**Crystals of space group I-4: calculated minimum direct gap and mean nearest-neighbour distance**

Calculations with HSE06 in VASP supply the minimum direct gap and mean nearest-neighbour distance of the 15 crystals of space group I-4 gathered in the following table.

```json
[
  {"crystal": "TiGeO4", "minimum direct gap (eV)": 6.3, "mean nearest-neighbour distance (Å)": 1.7414},
  {"crystal": "Zn2AlPN4", "minimum direct gap (eV)": 5.0, "mean nearest-neighbour distance (Å)": 1.7764},
  {"crystal": "ZnAgPO4", "minimum direct gap (eV)": 4.4, "mean nearest-neighbour distance (Å)": 1.7198},
  {"crystal": "Li2AlGaSe4", "minimum direct gap (eV)": 3.6, "mean nearest-neighbour distance (Å)": 2.4359},
  {"crystal": "ZnAgAsO4", "minimum direct gap (eV)": 3.4, "mean nearest-neighbour distance (Å)": 1.8331},
  {"crystal": "ZnAg2SiS4", "minimum direct gap (eV)": 3.0, "mean nearest-neighbour distance (Å)": 2.2704},
  {"crystal": "MgCuAgSiS4", "minimum direct gap (eV)": 2.8, "mean nearest-neighbour distance (Å)": 2.2528},
  {"crystal": "AlAg2BSe4", "minimum direct gap (eV)": 2.4, "mean nearest-neighbour distance (Å)": 2.2629},
  {"crystal": "ZnAgSbO4", "minimum direct gap (eV)": 2.4, "mean nearest-neighbour distance (Å)": 1.9667},
  {"crystal": "LiCdAgSiSe4", "minimum direct gap (eV)": 2.3, "mean nearest-neighbour distance (Å)": 2.4102},
  {"crystal": "Mg2SiSnAs4", "minimum direct gap (eV)": 1.9, "mean nearest-neighbour distance (Å)": 2.4549},
  {"crystal": "MgCuAgSiSe4", "minimum direct gap (eV)": 1.9, "mean nearest-neighbour distance (Å)": 2.3916},
  {"crystal": "GaInCdTe4", "minimum direct gap (eV)": 1.8, "mean nearest-neighbour distance (Å)": 2.6964},
  {"crystal": "InCdAgSiSe4", "minimum direct gap (eV)": 1.7, "mean nearest-neighbour distance (Å)": 2.6342},
  {"crystal": "CdAg2SiTe4", "minimum direct gap (eV)": 1.5, "mean nearest-neighbour distance (Å)": 2.6387}
]
```

As a rule, the mean nearest-neighbour distance tends to be smaller where the minimum direct gap is larger. An exception appears with Li2AlGaSe4 and ZnAgSbO4. Although Li2AlGaSe4 has the larger minimum direct gap (3.6 eV against 2.4 eV), its mean nearest-neighbour distance of 2.4359 Å is larger than the 1.9667 Å of ZnAgSbO4. The minimum direct gap ranges from 1.5 eV for CdAg2SiTe4 to 6.3 eV for TiGeO4.